## Results on gap between filled and empty levels and maximum atomic spin moment for point defects in crystals that contain copper

Calculations with B3LYP in VASP have now been completed for 6 point defects in crystals that contain copper, and the table presents the resulting gap between filled and empty levels and maximum atomic spin moment. Structural relaxation had been carried out in advance with PBEsol, and the resulting geometries were used as given.

| crystal | crystal structure | defect | gap between filled and empty levels (eV) | max. spin moment of an atom (μB) |
|---|---|---|---|---|
| CrCuS2 | R3m | S-on-Cu antisite, +3% biaxial strain in the (0001) plane, cell of 28 atoms | 1.3 | 3.0 |
| AlGaCu2O4 | P-3m1 | Cu-on-Ga antisite, −1.2% biaxial strain in the (0001) plane, cell of 32 atoms | 1.0 | 0.9 |
| AlInCu2O4 | P-3m1 | Cu-on-In antisite, cell of 32 atoms | 1.0 | 0.9 |
| AlCuSi2O6 | C2/c | Hg-doped, cell of 40 atoms | 0.0 | 0.4 |
| GaInCu2O4 | P-3m1 | Ga vacancy, cell of 31 atoms | 0.0 | 0.2 |
| CsCuO2 | Cmcm | 25% Zn | 2.2 | 0.2 |

Within this set of crystals, the maximum atomic spin moment gives no reliable indication of the gap between filled and empty levels.